# Mean nearest-neighbour distance, formation energy and minimum optical phonon frequency of crystals that contain tantalum

Values of mean nearest-neighbour distance, formation energy and minimum optical phonon frequency for 9 crystals that contain tantalum are given below. They were computed with UPET using PET-MAD-S 1.6.

| crystal | structure | mean nearest-neighbour distance (Å) | formation energy (eV/atom) | min. optical phonon at Γ (cm⁻¹) |
|---|---|---|---|---|
| Ti4TaW3C4 | Cm | 2.10 | -0.57 | 129.84 |
| TaNb4N5 | I4/m | 2.16 | -1.19 | 92.08 |
| TaNbC2 | Imm2 | 2.27 | -0.33 | 133.29 |
| TaNbP2 | Cm | 2.49 | -0.79 | 90.33 |
| TaNbMoP3 | P3m1 | 2.50 | -0.92 | 126.75 |
| HfTi2TaSi8 | Pm | 2.50 | -0.50 | 113.38 |
| TaWSi3Ge | Cm | 2.63 | -0.24 | 142.86 |
| TiTaCu2 | Heusler | 2.66 | 0.14 | 81.90 |
| Ta2HgMo | Heusler | 2.85 | 0.31 | 117.07 |

Crystals with a higher formation energy tend to have a larger mean nearest-neighbour distance. TaNbC2 and TaNbMoP3 do not follow this tendency. The formation energy of TaNbC2 is higher (-0.33 eV/atom vs. -0.92 eV/atom), yet its mean nearest-neighbour distance is smaller than that of TaNbMoP3 (2.27 Å vs. 2.50 Å). Mean nearest-neighbour distance ranges from 2.10 Å for Ti4TaW3C4 to 2.85 Å for Ta2HgMo.